## Formation energy, band gap and lattice parameter c of crystals of space group P2_1/c that contain phosphorus

For 10 crystals of space group P2_1/c that contain phosphorus, the formation energy, band gap and lattice parameter c were computed at the r2SCAN level with VASP. The results are collected in the table. Unlike the other values, the mean atomic mass follows from the chemical formula.

| crystal | formation energy (eV/atom) | band gap (eV) | mean atomic mass (u) | c (Å) |
|---|---|---|---|---|
| MgAs2P2 | -0.320 | 0.4 | 47 | 7.800 |
| RuP4 | -0.515 | 1.0 | 45 | 7.117 |
| ZnP2 | -0.327 | 1.0 | 42 | 7.530 |
| CdP2 | -0.185 | 0.7 | 58 | 7.953 |
| CdP4 | -0.138 | 0.6 | 47 | 7.652 |
| HgP4 | 0.021 | 0.8 | 65 | 7.822 |
| CuP2 | -0.173 | 1.0 | 42 | 7.498 |
| HgP2 | 0.018 | 0.3 | 88 | 7.942 |
| TaPO | -1.529 | 0.0 | 76 | 5.304 |
| MgP4 | -0.401 | 0.8 | 30 | 7.545 |

- The lattice parameter c is mostly larger where the formation energy is higher.
- Against this trend, the lattice parameter c of CdP4 (7.652 Å) is smaller than that of CdP2 (7.953 Å), even though the formation energy of CdP4 (-0.138 eV/atom) is higher than that of CdP2 (-0.185 eV/atom).
- The lattice parameter c ranges from 5.304 Å for TaPO to 7.953 Å for CdP2.
- Along ZnP2 7.530 Å, CdP2 7.953 Å, HgP2 7.942 Å, where only one element changes down a group of the periodic table, the lattice parameter c neither rises nor falls consistently.